We ran PBEsol calculations in VASP 6.6.1 on 17 films with (100) faces that contain arsenic and collected their surface energy and density of states near the Fermi level in the table below.

| crystal | crystal structure | film | surface energy (J/m²) | DOS within 0.2 eV of the Fermi level (states/eV per atom) |
|---|---|---|---|---|
| BiAs(100) | C2/m | 14.4 Å | 0.291 | 0.16 |
| In2BAsP2(100) | I-4m2 | 7.6 Å | 0.456 | 0.20 |
| Li4NiPdAs4(100) | C2/m | 12.6 Å | 0.347 | 0.21 |
| CaPd2As2(100) | I4/mmm | 6.4 Å | 0.940 | 0.39 |
| SrAg2As2(100) | P4/nmm | 8.8 Å | 0.813 | 0.43 |
| Ni4BiAs3(100) | Imm2 | 9.2 Å | 0.988 | 0.46 |
| RbZrFeAs2(100) | I-4m2 | 4.2 Å | 0.827 | 0.47 |
| BaPd2As2(100) | I4/mmm | 4.4 Å | 0.708 | 0.49 |
| RuAsN(100) | Pmn2_1 | 7.1 Å | 1.693 | 0.55 |
| GaNi2As(100) | Pmn2_1 | 5.1 Å | 1.548 | 0.66 |
| LaNi2As2(100) | P4/nmm | 8.4 Å | 1.169 | 0.67 |
| Ru2AsP(100) | Pmn2_1 | 9.6 Å | 1.607 | 0.69 |
| MnCuAs(100) | P4/nmm | 3.5 Å | 1.127 | 0.71 |
| SrRu2As2(100) | I4/mmm | 8.3 Å | 1.584 | 0.83 |
| Mn2As(100) | P4/nmm | 3.6 Å | 1.645 | 0.90 |
| BaRh2AsP(100) | I4mm | 4.0 Å | 1.152 | 1.05 |
| KCo2SbAs(100) | I4mm | 3.8 Å | 1.054 | 1.32 |

No crystal in the table has a density of states near the Fermi level above that of KCo2SbAs(100) (1.32 states/eV per atom) or below that of BiAs(100) (0.16 states/eV per atom). The density of states near the Fermi level and the surface energy mostly rise together here, with a few crystals out of step. For KCo2SbAs(100) and RuAsN(100) the rule breaks down. The density of states near the Fermi level is 1.32 states/eV per atom for KCo2SbAs(100) and 0.55 states/eV per atom for RuAsN(100), while the surface energy is 1.054 J/m² for KCo2SbAs(100) and 1.693 J/m² for RuAsN(100), so the surface energy of KCo2SbAs(100) is lower. Split the table in two: the 3 crystals that contain palladium average 0.36 states/eV per atom in density of states near the Fermi level, and the rest average 0.65 states/eV per atom.